The table lists the volume per atom and density of 8 elemental crystals. All values were calculated with RPBE in the unnamed code.

| crystal | structure | volume per atom (Å³) | density (g/cm³) |
|---|---|---|---|
| Bi | fcc | 32.77 | 10.59 |
| Sn | I4_1/amd | 29.28 | 6.73 |
| Zn | diamond | 26.63 | 4.08 |
| V | fcc | 14.26 | 5.93 |
| V | hcp | 14.21 | 5.95 |
| Cu | hcp | 12.42 | 8.50 |
| Cr | P6_3/mmc | 12.17 | 7.09 |
| Ni | hcp | 11.21 | 8.69 |

The density is highest for Bi (10.59 g/cm³) and lowest for Zn (4.08 g/cm³). Knowing the volume per atom does not help to predict the density in this set. To get the density, divide the mean atomic mass in u by the volume per atom in Å³. Then multiply by 1.6605. The result is in g/cm³.